The table lists the elastic constant C11, Young's modulus and elastic constant C13 of 11 crystals of space group I4/mmm. All values were calculated with SevenNet-0 in SevenNet 0.13.0.

| crystal | C11 (GPa) | Young's modulus (GPa) | C13 (GPa) |
|---|---|---|---|
| NaYBi | 22.27 | 12.06 | 15.9 |
| Ba4PbO5 | 103.27 | 78.86 | 44.1 |
| Nb2S5 | 118.93 | 55.20 | 52.2 |
| Ba2NbO4 | 146.27 | 102.76 | 61.4 |
| HfRu2Si2 | 206.25 | 43.27 | 141.8 |
| Co2Au | 223.94 | 121.43 | 99.5 |
| Fe4CoNi3 | 238.99 | 135.93 | 126.2 |
| Mg6ZnO7 | 264.44 | 212.76 | 94.6 |
| Mg6CdO7 | 266.86 | 194.68 | 100.1 |
| Mg6HgO7 | 272.94 | 166.63 | 103.1 |
| Sc3In2N5 | 333.44 | 256.73 | 133.7 |

As a rule, a higher Young's modulus goes with a higher elastic constant C11 in this table. Compare Ba4PbO5 with HfRu2Si2. Ba4PbO5 has a Young's modulus of 78.86 GPa, HfRu2Si2 one of 43.27 GPa. Still, Ba4PbO5 has a lower elastic constant C11, with 103.27 GPa against 206.25 GPa. The elastic constant C11 ranges from 22.27 GPa for NaYBi to 333.44 GPa for Sc3In2N5. In Mg6ZnO7 264.44 GPa, Mg6CdO7 266.86 GPa, Mg6HgO7 272.94 GPa, one element moves down its group. The elastic constant C11 increases every time.